This table holds calculated effective electron mass and minimum direct gap of 19 crystals that contain tin. Method: optB88-vdW, program: CP2K.

```
crystal,electron mass (mₑ),minimum direct gap (eV)
CdSnO2 (P4/nmm),0.50,1.364
Si3Sn2C5 (P3m1),0.39,2.378
CaSnO2 (P4mm),0.41,1.887
SnC (P6_3mc),0.10,1.210
GeSnO4 (I4_1/a),0.14,0.831
GeSn3O8 (P2/m),0.14,0.416
Tl2SnPbI6 (P4/m),0.18,1.189
SnPO3 (C2/m),0.53,1.943
SrSnO2 (P4mm),0.74,1.587
GeSn3Se3S5 (Pm),0.15,0.416
Ba2TiSnO6 (Amm2),0.41,2.149
SnPbI4 (R-3m),0.36,2.027
SnO2 (Fd-3m),0.24,1.293
GeSnTeSe (R3m),0.22,0.593
SnSiO4 (I4_1/a),0.27,1.702
Ca2CdSnF8 (P4mm),0.79,3.294
Pt3SnS8 (C2/m),0.46,1.056
SnO2 (Pbcn),0.14,0.840
Ba2SnO4 (I4/mmm),0.37,2.519
```

- Among the 4 crystals that contain germanium, the mean minimum direct gap is 0.564 eV. Among the others it is 1.763 eV.
- A larger minimum direct gap is mostly found in crystals whose effective electron mass is larger.
- The trend fails for SrSnO2 against Ba2SnO4. Effective electron mass: 0.74 mₑ and 0.37 mₑ. Minimum direct gap: 1.587 eV and 2.519 eV. So SrSnO2 has the larger effective electron mass, yet its minimum direct gap is smaller.
- Pt3SnS8 and SnSiO4 likewise go against the tendency. The effective electron mass of Pt3SnS8 is larger (0.46 mₑ against 0.27 mₑ), and still its minimum direct gap is smaller (1.056 eV against 1.702 eV).